# Calculated density and volume per atom of crystals that contain copper

The density and volume per atom of 19 crystals that contain copper were calculated with PET-MAD-S 1.6+D3(BJ) in UPET, and the results are collected in the following table. The mean atomic mass is included for reference. It is derived from the formula rather than from the calculations.

```
crystal        structure  density (g/cm³)  mean atomic mass (u)  volume per atom (Å³)
Cu2HgSnTe4          Fmm2              6.7                   120                29.825
CuBiSbCl            P3m1              6.1                   107                29.222
CuI                 P3m1              6.1                    95                25.930
CuBiAsCl            P3m1              5.9                    96                26.780
CdCu2SnSe4         I-42m              5.8                    84                24.145
CdCu2GeSe4         I-42m              5.7                    79                22.712
InCuSi2O6             R3              5.7                    33                 9.607
Cu2WSe2S2           Fmm2              5.7                    76                22.221
Ga2CuAgSe4           I-4              5.7                    78                22.933
CuBr              P4/nmm              5.6                    72                21.391
CuBiPCl             P3m1              5.5                    85                25.515
HfZnCu2S4          I-42m              5.4                    62                19.330
Al2Cu2TeSe3           C2              5.0                    68                22.584
Al4Cu4Te3SeS4         P1              4.6                    60                21.485
Al2Cu2TeSeS2          P1              4.5                    56                20.822
Cu3PS4            Pmn2_1              4.3                    44                16.842
CsNa2CuSe2          P4mm              3.7                    67                30.043
CuC2N3              Cmcm              2.7                    22                13.165
CuH4C5SN3           P2_1              2.1                    14                11.403
```

A higher mean atomic mass is, for most entries, accompanied by a larger volume per atom. CdCu2SnSe4 and CsNa2CuSe2 run counter to this tendency. With 84 u, CdCu2SnSe4 has a higher mean atomic mass than CsNa2CuSe2 with 67 u, but a smaller volume per atom: 24.145 Å³ compared with 30.043 Å³. For the crystals that contain bismuth, 3 in number, the volume per atom averages 27.172 Å³. The others average 20.902 Å³. CsNa2CuSe2 and InCuSi2O6 mark the two ends of the volume per atom range, at 30.043 Å³ and 9.607 Å³ respectively.

Calculations of this kind do not show whether all of these crystals can be made, and some of them exist only on paper.